### Density and volume per atom of crystals that contain palladium

The table below gives the calculated density and volume per atom of 13 crystals that contain palladium, obtained with LDA in VASP. The mean atomic mass is not a calculated result but follows from the formula.

| crystal | density (g/cm³) | volume per atom (Å³) | mean atomic mass (u) |
|---|---|---|---|
| Ag2AuPd3 (Amm2) | 13.35 | 15.2 | 122.0 |
| CoNi3PdPt3 (P-4m2) | 15.37 | 12.5 | 115.8 |
| CuPd3 (I4/mmm) | 11.79 | 13.5 | 95.7 |
| CoPd (P-3m1) | 11.13 | 12.3 | 82.7 |
| Zn3Pd2 (P4/mmm) | 10.12 | 13.4 | 81.8 |
| Fe2Ni2Pd3Rh (Pmmm) | 10.87 | 12.4 | 81.4 |
| Ti2Pd3MoGe3 (Amm2) | 9.09 | 14.8 | 81.0 |
| MnFeCo3Pd3 (Pmmm) | 10.57 | 11.9 | 75.9 |
| Co2Pd (CdI2 type) | 10.65 | 11.7 | 74.8 |
| FeCo2Pd (P4/mmm) | 10.22 | 11.4 | 70.0 |
| Ti3Pd3Si2Ge (P-62m) | 7.53 | 14.5 | 65.7 |
| Pd3Ru2Si10 (I4/mmm) | 5.85 | 15.2 | 53.5 |
| CoPdSi4 (P4/mmm) | 5.57 | 13.8 | 46.3 |

Crystals with a higher mean atomic mass tend to have a higher density as well. One exception is Zn3Pd2, whose mean atomic mass of 81.8 u is higher than the 74.8 u of Co2Pd, whilst its density, 10.12 g/cm³, is lower than 10.65 g/cm³. Zn3Pd2 has heavier atoms than Co2Pd, but at 13.4 Å³ per atom against 11.7 Å³ they are spread out enough to make it the less dense crystal. A second case of this kind involves Ti2Pd3MoGe3 and FeCo2Pd: with a mean atomic mass of 81.0 u against 70.0 u, Ti2Pd3MoGe3 has the higher mean atomic mass of the two, but a density of 9.09 g/cm³, which is lower than the 10.22 g/cm³ found for FeCo2Pd. Ti2Pd3MoGe3 is less dense than FeCo2Pd despite its heavier atoms, because they take up more room (14.8 Å³ per atom against 11.4 Å³). The density ranges from 5.57 g/cm³ for CoPdSi4 to 15.37 g/cm³ for CoNi3PdPt3. Of the crystals listed, 3 contain silicon. Their mean density is 6.32 g/cm³, compared with 11.32 g/cm³ for the rest.